**Maximum atomic spin moment, formation energy and volume per atom across crystals that contain potassium**

Below are 8 crystals that contain potassium. For each one, the table shows the maximum atomic spin moment, formation energy and volume per atom that come out of our PBE calculations in VASP.

```
crystal     structure  max. spin moment of an atom (μB)  formation energy (eV/atom)  volume per atom (Å³)
KYMn2O6         P-6m2                              2.68                       −1.96                  12.0
KMnO2           I-42d                              3.09                       −1.63                  15.1
KCrCuN2         P-4m2                              2.08                       −0.01                  15.5
RbK3Ni2O4        Amm2                              1.21                       −1.17                  21.5
K4Mg2Ni6Au       R-3m                              0.22                        0.43                  21.7
K2ReCl2F4      P4/mmm                              2.98                       −1.65                  22.4
KIn9Ni2        P6/mmm                              0.00                       −0.13                  24.9
K2CoP2           Cmcm                              0.82                       −0.38                  24.9
```

Maximum atomic spin moment and formation energy tend to pull in opposite directions here: a larger maximum atomic spin moment usually comes with a lower formation energy. One exception shows up with KMnO2 and KYMn2O6: KMnO2 has the larger maximum atomic spin moment (3.09 μB against 2.68 μB), and still its formation energy is higher, −1.63 eV/atom against −1.96 eV/atom. Group the 3 crystals that contain oxygen together, and their mean formation energy comes to −1.59 eV/atom. The rest come to −0.35 eV/atom.